# Computed density of states near the Fermi level, c-axis Drude plasma energy, mean nearest-neighbour distance and product of resistivity and mean free path of crystals of two elements

We run VASP 6.6.1 with LAK on 7 crystals of two elements and report their calculated density of states near the Fermi level, c-axis Drude plasma energy, mean nearest-neighbour distance and product of resistivity and mean free path in the table.

| crystal | DOS within 0.2 eV of the Fermi level (states/eV per atom) | c-axis Drude plasma energy (eV) | mean nearest-neighbour distance (Å) | resistivity × mean free path (×10⁻¹⁶ Ω m²) |
|---|---|---|---|---|
| IrRu (WC type) | 0.91 | 7.939 | 2.6998 | 5.088 |
| PtRu (WC type) | 1.40 | 6.164 | 2.7460 | 5.636 |
| LiAs (P4/mmm) | 0.22 | 3.998 | 2.8401 | 9.270 |
| TiAl (P4/mmm) | 0.76 | 4.603 | 2.8343 | 9.430 |
| LiBi (P4/mmm) | 0.33 | 5.654 | 3.2660 | 10.375 |
| MoC (WC type) | 0.19 | 3.530 | 2.2107 | 18.709 |
| WC (WC type) | 0.12 | 2.904 | 2.2072 | 39.296 |

A higher density of states near the Fermi level tends to go with a higher c-axis Drude plasma energy in this set. An exception is PtRu, whose density of states near the Fermi level of 1.40 states/eV per atom is higher than that of IrRu (0.91 states/eV per atom), while its c-axis Drude plasma energy, 6.164 eV, is lower than that of IrRu, 7.939 eV. IrRu shows the highest c-axis Drude plasma energy in the table (7.939 eV), while WC shows the lowest (2.904 eV).